## Films that contain silicon, with calculated work function and density of states near the Fermi level

The table below lists the work function and density of states near the Fermi level of 7 films that contain silicon, all calculated with rVV10 in VASP 6.6.1. All calculations start from structures relaxed with PBE.

```
crystal	crystal structure	film	work function (eV)	DOS within 0.2 eV of the Fermi level (states/eV per atom)
TiSi2(001)	Cmcm	9.0 Å	4.642	0.366
NiPtSi2(010)	Pmc2_1	17.6 Å	4.890	0.446
ZrTiSi2(010)	P2_1/m	5.6 Å	4.087	0.537
TiMoSi4(110)	F222	8.2 Å	4.430	0.539
CoSi2(111)	fluorite	6.2 Å	5.233	0.569
HfSi(100)	Pnma	10.4 Å	3.245	0.571
VCo2NiSi2(100)	Pmn2_1	7.3 Å	4.865	0.730
```

Of all entries, VCo2NiSi2(100) shows the highest density of states near the Fermi level (0.730 states/eV per atom). At the other end stands TiSi2(001), with 0.366 states/eV per atom. Comparing the density of states near the Fermi level with the work function across the table reveals no consistent pattern. With densities of states near the Fermi level of 0.569 states/eV per atom and 0.571 states/eV per atom, CoSi2(111) and HfSi(100) are nearly alike in this respect, but their work functions, 5.233 eV and 3.245 eV, are clearly apart.